Below are density of states near the Fermi level and outward shift of the neighbours for 18 niobium vacancies in crystals that contain carbon. The values were computed with r2SCAN, using the unnamed code.

```
crystal     crystal structure                                                                  defect  DOS within 0.4 eV of the Fermi level (states/eV per atom)  mean outward shift of neighbours (Å)
Nb2AsC               P6_3/mmc                                            Nb vacancy, cell of 31 atoms                                                       0.28                                 −0.01
Nb2AlC               P6_3/mmc                                            Nb vacancy, cell of 31 atoms                                                       0.37                                  0.01
Nb6AlSiC4               P-6m2                              Nb vacancy (site 1 of 3), cell of 47 atoms                                                       0.35                                  0.01
Nb4C3                    R-3m                              Nb vacancy (3-fold site), cell of 27 atoms                                                       0.37                                  0.02
Ta2NbC3                 P-3m1                                            Nb vacancy, cell of 23 atoms                                                       0.26                                  0.04
TaNbC2                   R-3m                                            Nb vacancy, cell of 27 atoms                                                       0.26                                  0.04
NbC                 rock salt                                            Nb vacancy, cell of 53 atoms                                                       0.31                                  0.04
HfTa2Nb2C5                R3m                              Nb vacancy (site 2 of 2), cell of 29 atoms                                                       0.25                                  0.04
TaNb2C3                  P2/m                              Nb vacancy (site 3 of 3), cell of 23 atoms                                                       0.29                                  0.05
Nb2C                CdI2 type    Nb vacancy, −1% biaxial strain in the (0001) plane, cell of 26 atoms                                                       0.49                                  0.06
ZrNb3C4                  R-3m                              Nb vacancy (site 1 of 2), cell of 31 atoms                                                       0.28                                  0.07
Hf3NbC4                  R-3m                                            Nb vacancy, cell of 31 atoms                                                       0.24                                  0.08
Nb6BC3                   Amm2                              Nb vacancy (site 4 of 4), cell of 29 atoms                                                       0.38                                  0.10
Hf3Nb2C5                 R-3m                                            Nb vacancy, cell of 29 atoms                                                       0.27                                  0.10
HfNbC2                 P4/mmm                                            Nb vacancy, cell of 31 atoms                                                       0.23                                  0.11
ScNbC2                   R-3m  Nb vacancy, −0.5% biaxial strain in the (0001) plane, cell of 27 atoms                                                       0.34                                  0.12
Nb2CN                    Pmm2                      Nb vacancy (next to 4 C and 2 N), cell of 31 atoms                                                       0.42                                  0.16
Nb5C2N3                    Cm                              Nb vacancy (site 5 of 5), cell of 29 atoms                                                       0.38                                  0.16
```

No clear connection between outward shift of the neighbours and density of states near the Fermi level is apparent here. Mean density of states near the Fermi level: 0.25 states/eV per atom for the 4 crystals that contain hafnium, 0.34 states/eV per atom for the rest. The density of states near the Fermi level of the Nb vacancy in Nb2C, 0.49 states/eV per atom, is the highest in the table. That of the Nb vacancy in HfNbC2, 0.23 states/eV per atom, is the lowest.